Here are 16 crystals of three elements with their net spin moments per atom. The values come from PBEsol calculations run in GPAW. The crystal structures were relaxed with PBE beforehand. No calculation is behind the mean atomic mass. It is read off the formula.

```
crystal    structure  net moment per atom (μB)  mean atomic mass (u)
YMn6Sn6       P6/mmm                     0.999                    87
CuSO4         Pmn2_1                     0.110                    27
Zn2CrFe       P4/mmm                     0.000                    60
NiCu2Te3       P-6m2                     0.000                    95
Al2CoNi       P4/mmm                     0.109                    43
Mn2CdS4       spinel                     1.122                    50
MgCu2O3         Pmmn                     0.010                    33
Cr2AsP        Pmn2_1                     0.136                    52
FeCuSe2         P3m1                     0.923                    69
Fe9NiPt2      P4/mmm                     2.169                    79
MnAg7As4       P-42m                     0.247                    92
MnAuIr2         Pmm2                     0.793                   159
Al3Co2Cu3      P-6m2                     0.000                    49
FePO4           Cmcm                     0.799                    25
BiFeO3           R3m                     0.000                    63
Co2SO           R-3m                     0.003                    41
```

Sorting by mean atomic mass tells little about net spin moment per atom. The two look unrelated in this set.